**Calculated elastic constant C44, bulk modulus, volume per atom and effective hole mass of crystals of space group P3m1**

Calculated elastic constant C44, bulk modulus, volume per atom and effective hole mass (method LDA, code CP2K) are tabulated for 7 crystals of space group P3m1.

```json
[
  {"crystal": "AsTeI", "C44 (GPa)": 13.8, "bulk modulus (GPa)": 29, "volume per atom (Å³)": 30.46, "hole mass (mₑ)": 0.39},
  {"crystal": "GaAlSb2", "C44 (GPa)": 26.1, "bulk modulus (GPa)": 56, "volume per atom (Å³)": 28.08, "hole mass (mₑ)": 0.11},
  {"crystal": "Ga4Te2SeS", "C44 (GPa)": 8.9, "bulk modulus (GPa)": 31, "volume per atom (Å³)": 25.70, "hole mass (mₑ)": 0.26},
  {"crystal": "ScAlP2", "C44 (GPa)": 8.9, "bulk modulus (GPa)": 76, "volume per atom (Å³)": 22.38, "hole mass (mₑ)": 2.17},
  {"crystal": "Al4GaInP6", "C44 (GPa)": 41.0, "bulk modulus (GPa)": 85, "volume per atom (Å³)": 20.72, "hole mass (mₑ)": 0.36},
  {"crystal": "TiAsCl", "C44 (GPa)": 14.6, "bulk modulus (GPa)": 39, "volume per atom (Å³)": 19.50, "hole mass (mₑ)": 1.56},
  {"crystal": "B3SbAsP", "C44 (GPa)": 110.7, "bulk modulus (GPa)": 136, "volume per atom (Å³)": 13.98, "hole mass (mₑ)": 0.26}
]
```

The mean elastic constant C44 is 53.5 GPa for the 3 crystals that contain phosphorus and 15.9 GPa for all others. Crystals with a higher bulk modulus tend to have a higher elastic constant C44 as well. ScAlP2 has a higher bulk modulus than TiAsCl, 76 GPa against 39 GPa, but a lower elastic constant C44, 8.9 GPa against 14.6 GPa. This runs against the trend.